## Calculated formation energy and Poisson's ratio of crystals that contain indium

Calculated values of formation energy and Poisson's ratio are tabulated for 14 crystals that contain indium. The method is PBE+D3(BJ) and the program CP2K.

\begin{tabular}{lrrr}
\hline
crystal & structure & formation energy (eV/atom) & Poisson's ratio \\
\hline
Ga2In2Bi3As & R3m & 0.0366 & 0.333 \\
AlInS3 & P6\_3/mmc & -0.8761 & 0.328 \\
GaIn2N3 & I-4m2 & -0.1092 & 0.309 \\
AlInBi2 & P3m1 & 0.1254 & 0.304 \\
In3AsP2 & P3m1 & -0.2059 & 0.295 \\
InP & zinc blende & -0.2302 & 0.292 \\
AlInSbAs & P3m1 & -0.1578 & 0.287 \\
AlIn2As3 & I-4m2 & -0.2521 & 0.284 \\
InAlSb2 & P3m1 & -0.0532 & 0.284 \\
In2SeS & P-6m2 & -0.5478 & 0.282 \\
AlGaIn2Sb4 & R3m & -0.0694 & 0.280 \\
AlInB2Sb4 & P-4m2 & 0.3761 & 0.280 \\
InBSbAs & R3m & 0.2512 & 0.257 \\
K2AlInTe4 & I-42m & -0.7645 & 0.233 \\
\hline
\end{tabular}

The Poisson's ratio ranges from 0.233 for K2AlInTe4 to 0.333 for Ga2In2Bi3As. No consistent trend connects the Poisson's ratio with the formation energy in the table. For the 3 crystals that contain gallium, the mean Poisson's ratio is 0.307. The remaining crystals give 0.284. In2SeS (0.282) and AlInB2Sb4 (0.280) are close in Poisson's ratio. Their formation energies, −0.5478 eV/atom and 0.3761 eV/atom, are not.